### Lattice parameter c, volume per atom, formation energy and density of crystals of space group Pbam that contain oxygen

I ran PBE calculations in Quantum ESPRESSO for 9 crystals of space group Pbam that contain oxygen. The table gives their lattice parameter c, volume per atom, formation energy and density.

```
crystal	c (Å)	volume per atom (Å³)	formation energy (eV/atom)	density (g/cm³)
Mg2SnO4	3.109	11.5	-2.214	4.77
Zn2SnO4	3.306	12.1	-1.465	6.16
Cd2SnO4	3.239	13.2	-1.298	7.33
Ca2SnO4	3.303	13.4	-2.476	4.64
Sr2HfO4	3.376	15.2	-3.160	6.54
Ba2SnO4	3.514	17.5	-2.205	6.21
Nb2O5	3.579	17.7	-2.634	3.56
Ta2O5	3.605	17.8	-2.780	5.88
Ba2PbO4	3.661	18.5	-1.930	6.99
```

Ba2PbO4 has the largest lattice parameter c in the table, at 3.661 Å. Mg2SnO4 has the smallest, at 3.109 Å. Crystals with a larger volume per atom mostly have a larger lattice parameter c as well. It is a tendency, not a strict rule. Cd2SnO4 is one case that doesn't fit. Its volume per atom of 13.2 Å³ is larger than the 12.1 Å³ of Zn2SnO4. Its lattice parameter c of 3.239 Å is smaller than the 3.306 Å of Zn2SnO4. Averaged over the 5 crystals that contain tin, the lattice parameter c is 3.294 Å. For the rest it is 3.555 Å.